**Table of elastic constant C12, shear modulus and density of states near the Fermi level: crystals that contain lithium**

For 8 crystals that contain lithium I calculated the elastic constant C12, shear modulus and density of states near the Fermi level with r2SCAN+D3(BJ), using GPAW 26.7.0. The results are in the table.

```
crystal	structure	C12 (GPa)	shear modulus (GPa)	DOS within 0.2 eV of the Fermi level (states/eV per atom)
LiMg2Hg	Heusler	40.4	34.8	0.24
Li3Ge	Fm-3m	29.0	27.3	0.31
LiHg	CsCl type	33.0	20.0	0.28
Li3Ag	Fm-3m	27.6	8.1	0.34
LiMg2Ag	Heusler	41.2	30.9	0.32
Li3In	Fm-3m	22.6	16.8	0.36
Li3Pb	Fm-3m	23.8	20.1	0.30
LiIn	CsCl type	32.8	24.0	0.27
```

LiMg2Ag has the highest elastic constant C12 in the table, 41.2 GPa, and Li3In has the lowest elastic constant C12, 22.6 GPa. As a rule in this table, a higher elastic constant C12 goes together with a higher shear modulus. LiHg and Li3Ge go against this. LiHg has the higher elastic constant C12 of the two, 33.0 GPa compared with 29.0 GPa, but its shear modulus, 20.0 GPa, is lower than the 27.3 GPa of Li3Ge.